**Point defects in crystals that contain hafnium: distance to the site's neighbours and density of states near the Fermi level**

The following table gathers 12 point defects in crystals that contain hafnium. For each of them, the distance to the site's neighbours and density of states near the Fermi level were obtained by calculation with PBEsol in the unnamed plane-wave code.

<table>
<tr><th>crystal</th><th>crystal structure</th><th>defect</th><th>mean distance to neighbours (Å)</th><th>DOS within 0.4 eV of the Fermi level (states/eV per atom)</th></tr>
<tr><td>Zr2HfTi2N5</td><td>C2/m</td><td>25% Ta</td><td>2.195</td><td>0.383</td></tr>
<tr><td>Hf3Nb2C5</td><td>R-3m</td><td>16.7% Sc</td><td>2.312</td><td>0.260</td></tr>
<tr><td>Hf2Ti3C2N3</td><td>R3m</td><td>Zr-doped, cell of 40 atoms</td><td>2.259</td><td>0.304</td></tr>
<tr><td>HfN</td><td>rock salt</td><td>Mg-doped, cell of 54 atoms</td><td>2.224</td><td>0.261</td></tr>
<tr><td>Zr3Hf2NbN6</td><td>P3m1</td><td>Ta-doped, cell of 48 atoms</td><td>2.203</td><td>0.282</td></tr>
<tr><td>Hf2Ti3CN4</td><td>R-3m</td><td>8.33% B</td><td>2.220</td><td>0.321</td></tr>
<tr><td>HfNi2Si2</td><td>I4/mmm</td><td>25% Cu</td><td>2.289</td><td>0.438</td></tr>
<tr><td>HfSi2</td><td>Cmcm</td><td>Sc-doped, cell of 30 atoms</td><td>2.758</td><td>0.230</td></tr>
<tr><td>Zr2HfTi3N6</td><td>Cm</td><td>4.17% S</td><td>2.398</td><td>0.385</td></tr>
<tr><td>ZrHf3</td><td>Pmm2</td><td>12.5% Nb</td><td>3.098</td><td>0.982</td></tr>
<tr><td>HfTi3N4</td><td>C2/m</td><td>12.5% O</td><td>2.232</td><td>0.380</td></tr>
<tr><td>Hf6O</td><td>P-31c</td><td>C-doped, cell of 42 atoms</td><td>2.241</td><td>0.604</td></tr>
</table>

One looks in vain here for a clear link between the density of states near the Fermi level and the distance to the site's neighbours. The largest distance to the site's neighbours in the table belongs to ZrHf3 with 12.5% Nb (3.098 Å), the smallest to Zr2HfTi2N5 with 25% Ta (2.195 Å). The 7 crystals that contain nitrogen have a mean distance to the site's neighbours of 2.247 Å, the others one of 2.540 Å.